In the table, 18 crystals that contain boron are given with their minimum optical phonon frequency, estimated Vickers hardness and Poisson's ratio, which were obtained from PET-OMAD-S calculations in UPET.

| crystal | structure | min. optical phonon at Γ (cm⁻¹) | estimated Vickers hardness (GPa) | Poisson's ratio |
|---|---|---|---|---|
| InBAsP | Pmm2 | 95.61 | 6.0 | 0.3052 |
| B5As2P3 | R3m | 95.46 | 18.1 | 0.1818 |
| Ga2BP3 | Cc | 94.50 | 9.6 | 0.2372 |
| Ga4B3P7 | Cm | 83.09 | 10.8 | 0.2238 |
| B5Sb2P3 | R3m | 69.59 | 14.4 | 0.2132 |
| B3SbAsP | Imm2 | 130.17 | 14.4 | 0.2063 |
| AlB2As3 | I-4m2 | 103.53 | 9.4 | 0.2528 |
| B6AsP5 | Cm | 153.85 | 19.3 | 0.1770 |
| In3BAs2P2 | Pmm2 | 47.69 | 5.0 | 0.2912 |
| GaBAs2 | R3m | 76.95 | 8.1 | 0.2469 |
| Al5BP6 | Cm | 96.82 | 7.0 | 0.2768 |
| AlIn4BP6 | P3m1 | 35.69 | 4.3 | 0.3267 |
| AlB3P4 | P3m1 | 97.88 | 12.8 | 0.2276 |
| B5As2PN2 | R3m | 101.52 | 13.1 | 0.2954 |
| AlGa2BN4 | Cm | 144.84 | 10.0 | 0.3578 |
| Ga7BN8 | Pm | 138.50 | 17.2 | 0.2558 |
| B4SbAs2P | Pmm2 | 122.91 | 15.2 | 0.1983 |
| B5P3N2 | R3m | 160.09 | 22.9 | 0.2001 |

The highest Poisson's ratio in the table is found for AlGa2BN4 (0.3578), the lowest for B6AsP5 (0.1770). When the crystals are compared by estimated Vickers hardness, those with the higher values are mostly found to have a lower Poisson's ratio.

This does not hold for every pair. B5As2PN2 has a higher estimated Vickers hardness than GaBAs2 (13.1 GPa against 8.1 GPa), but a higher Poisson's ratio (0.2954 against 0.2469). Averaged over the 3 crystals that contain indium, the Poisson's ratio is 0.3077. For the remaining crystals, the average is 0.2367.